## Calculated work function and density of states near the Fermi level for films that contain nickel

Listed here are 14 films that contain nickel with their work function and density of states near the Fermi level, as calculated with LDA in CP2K. The structures used here had been relaxed beforehand with PBEsol, not with the method of the calculations themselves.

\begin{tabular}{lrrrr}
\hline
crystal & crystal structure & film & work function (eV) & DOS within 0.2 eV of the Fermi level (states/eV per atom) \\
\hline
TlNi2S2(101) & I4/mmm & 10.7 Å & 5.0 & 0.91 \\
NiAs(010) & Cmc2\_1 & 16.2 Å & 4.9 & 0.52 \\
Ni2SbAs(11-20) & P-6m2 & 9.4 Å & 4.9 & 0.63 \\
FeNi3B2(110) & Fmm2 & 5.4 Å & 4.8 & 0.88 \\
CoNiSi4(11-20) & R-3m & 3.8 Å & 4.8 & 0.51 \\
InNi2Sb(100) & Pmn2\_1 & 5.8 Å & 4.7 & 0.66 \\
Al3NiCu(11-20) & P3m1 & 6.1 Å & 4.7 & 0.36 \\
AlNi3(311) & Cu3Au type & 6.4 Å & 4.7 & 1.14 \\
NiSi2(111) & fluorite & 12.4 Å & 4.7 & 0.31 \\
GaNi2Sb(100) & Pmn2\_1 & 3.6 Å & 4.6 & 0.81 \\
MnNi2Sn(110) & Heusler & 4.2 Å & 4.5 & 0.78 \\
TiNiSi4(11-20) & R-3m & 3.6 Å & 4.4 & 0.49 \\
ZnAl4Ni(100) & I422 & 9.1 Å & 4.2 & 0.42 \\
LaNi2SiGe(110) & I4mm & 8.2 Å & 4.0 & 0.67 \\
\hline
\end{tabular}

The highest density of states near the Fermi level in the table belongs to AlNi3(311) (1.14 states/eV per atom), the lowest to NiSi2(111) (0.31 states/eV per atom). Sorting the crystals by density of states near the Fermi level brings no clear order into their work function. I compared the 4 crystals that contain silicon with the remainder. Their mean density of states near the Fermi level is 0.49 states/eV per atom, that of the others 0.71 states/eV per atom.